Crystals that contain nitrogen: effective electron mass and density

The table lists effective electron mass and density for 8 crystals that contain nitrogen, calculated with PBEsol in VASP.

| crystal | structure | electron mass (mₑ) | density (g/cm³) |
|---|---|---|---|
| Al3InN4 | Cm | 0.2 | 4.49 |
| Sc4AlInN6 | Cm | 0.4 | 5.11 |
| AlInBN3 | Cm | 0.3 | 5.35 |
| ScGaInN3 | Pc | 0.2 | 5.51 |
| MgGa2SnN4 | Pm | 0.1 | 5.57 |
| ScIn3N4 | Cm | 0.1 | 6.10 |
| InBN2 | P3m1 | 0.2 | 6.14 |
| In5B3N8 | Cmm2 | 0.1 | 6.66 |

In5B3N8 has the highest density (6.66 g/cm³), Al3InN4 the lowest density (4.49 g/cm³). On the whole, the density is lower where the effective electron mass is larger. The trend does not hold for AlInBN3 and Al3InN4. AlInBN3 has the larger effective electron mass, 0.3 mₑ against 0.2 mₑ, but its density is higher, 5.35 g/cm³ against 4.49 g/cm³. Mean density: 4.98 g/cm³ for the 3 crystals that contain aluminium, 6.00 g/cm³ for the rest.